# Point defects in crystals that contain lithium, with change in volume per atom, distance to the site's neighbours and substitution energy

Each of the 11 point defects in crystals that contain lithium in this table has its change in volume per atom, distance to the site's neighbours and substitution energy given, calculated with PET-OMat-S in UPET 0.3.1.

\begin{tabular}{lrrrrr}
\hline
crystal & crystal structure & defect & change in volume (\%) & mean distance to neighbours (Å) & substitution energy (eV) \\
\hline
Li2TaNbO6 & R3 & Hg-doped, cell of 40 atoms & 3.5 & 2.458 & 4.904 \\
Li2MgSi & P-43m & As-doped, cell of 32 atoms & 0.6 & 2.990 & -0.851 \\
Li2S & antifluorite & Ni-doped, cell of 48 atoms & -1.0 & 2.396 & 2.698 \\
Li2SiO3 & Cmc2\_1 & Al-doped, cell of 36 atoms & 1.3 & 1.771 & 2.133 \\
LiInSi2O6 & C2/c & Ga-doped, cell of 40 atoms & 1.9 & 1.840 & 4.741 \\
Li3PO4 & Pmn2\_1 & Sn-doped, cell of 32 atoms & 5.8 & 1.979 & 7.017 \\
LiHS & Ama2 & Zn-doped, cell of 48 atoms & -0.3 & 2.377 & 1.694 \\
LiCl & rock salt & Mg-doped, cell of 32 atoms & 1.9 & 2.537 & 2.225 \\
LiAg & R-3m & Zn-doped, cell of 32 atoms & -0.1 & 2.843 & -0.028 \\
LiBi & P4/mmm & Sn-doped, cell of 32 atoms & -0.9 & 3.222 & 0.062 \\
LiZn3SbO6 & R-3c & Pt-doped, cell of 44 atoms & 2.6 & 2.392 & 5.869 \\
\hline
\end{tabular}

Crystals with a larger change in volume per atom mostly have a higher substitution energy too. As-doped Li2MgSi and Ni-doped Li2S go against this. As-doped Li2MgSi has the larger change in volume per atom, 0.6 % to -1.0 %, while its substitution energy of -0.851 eV is lower than the 2.698 eV of Ni-doped Li2S. Mean change in volume per atom: 3.0 % for the 5 crystals that contain oxygen, 0.0 % for all others.

The defects are neutral, and their energies are for atoms exchanged with the pure elements.